The table lists the defect formation energy and maximum shift of a host atom of 7 point defects in crystals that contain tin, calculated with SevenNet-l3i5 in SevenNet.

```
crystal,crystal structure,defect,defect formation energy (eV),max. shift of a host atom (Å)
MgCdSn2O6,R3,"Sn vacancy (site 2 of 2), cell of 39 atoms",9.72,0.3
Si13Sn,R3,"Xe interstitial, cell of 43 atoms",6.47,1.4
SiGe3Sn2,P3m1,"Ge interstitial, cell of 25 atoms",2.23,1.5
Ge15Sn,P3m1,"Ge vacancy (site 1 of 15), cell of 47 atoms",1.40,0.5
PtSn,NiAs type,"Sn-on-Pt antisite, cell of 32 atoms",0.62,0.2
CuAuSnBi,P3m1,"Sn-on-Cu antisite, cell of 36 atoms",0.51,0.2
AgPd2Sn2,P3m1,"Pd-on-Ag antisite, cell of 30 atoms",-0.51,0.1
```

The defect formation energy ranges from -0.51 eV for the Pd-on-Ag antisite in AgPd2Sn2 to 9.72 eV for the Sn vacancy in MgCdSn2O6. A higher defect formation energy tends to go with a larger maximum shift of a host atom. The Sn vacancy in MgCdSn2O6 and the Ge interstitial in SiGe3Sn2 are an exception. With 9.72 eV against 2.23 eV, the Sn vacancy in MgCdSn2O6 has the higher defect formation energy, yet its maximum shift of a host atom of 0.3 Å is smaller than the 1.5 Å of the Ge interstitial in SiGe3Sn2.

Only neutral defects are considered, and the pure elements serve as the source and sink for exchanged atoms.